### Volume per atom, density of states at the Fermi level and formation energy of crystals of three elements

Using PBEsol as implemented in the unnamed code, we computed the volume per atom, density of states at the Fermi level and formation energy of 16 crystals of three elements, and the table shows them side by side.

```
crystal    structure  volume per atom (Å³)  DOS at the Fermi level (states/eV per atom)  formation energy (eV/atom)
Hf3Ge5Sn2        R3m                28.023                                        0.107                        0.31
Ge5Sn2Pb3        R3m                30.407                                        0.130                        0.19
CoIr3Sn4          R3                16.746                                        0.201                       -0.07
HgPb2H6       I4/mmm                12.009                                        0.206                        0.43
BaRu2As2      I4/mmm                20.691                                        0.327                       -0.70
PtIr3Sn4          R3                17.843                                        0.457                       -0.15
LiAuSb        P4/nmm                21.843                                        0.465                       -0.18
TiNbS4          Cmmm                19.381                                        0.486                       -1.11
ZnIn2Ni        P-3m1                18.757                                        0.509                       -0.07
TiNbSe4         Cmmm                22.308                                        0.515                       -0.84
SrZr3O6       P4/mmm                13.697                                        0.575                       -2.75
CdCu3O4           Pm                11.790                                        0.601                       -0.55
HfTiGe2        P-6m2                17.176                                        0.763                       -0.46
TiTaRu2      Heusler                14.825                                        0.838                       -0.53
MgCu3O4         P3m1                11.284                                        0.958                       -0.96
MnFe2Co       P4/mmm                10.825                                        1.059                        0.06
```

Sorting the table by density of states at the Fermi level reveals a broad trend: crystals with a higher density of states at the Fermi level mostly have a smaller volume per atom. The rule does not hold for every pair. TiNbSe4 has a higher density of states at the Fermi level than CoIr3Sn4 (0.515 states/eV per atom against 0.201 states/eV per atom), yet a larger volume per atom (22.308 Å³ against 16.746 Å³). Splitting the table helps: the 4 entries that contain tin average 0.224 states/eV per atom in density of states at the Fermi level, the remaining ones 0.609 states/eV per atom. At the top stands MnFe2Co, whose density of states at the Fermi level of 1.059 states/eV per atom is the highest in the table. At the other end lies Hf3Ge5Sn2, at 0.107 states/eV per atom.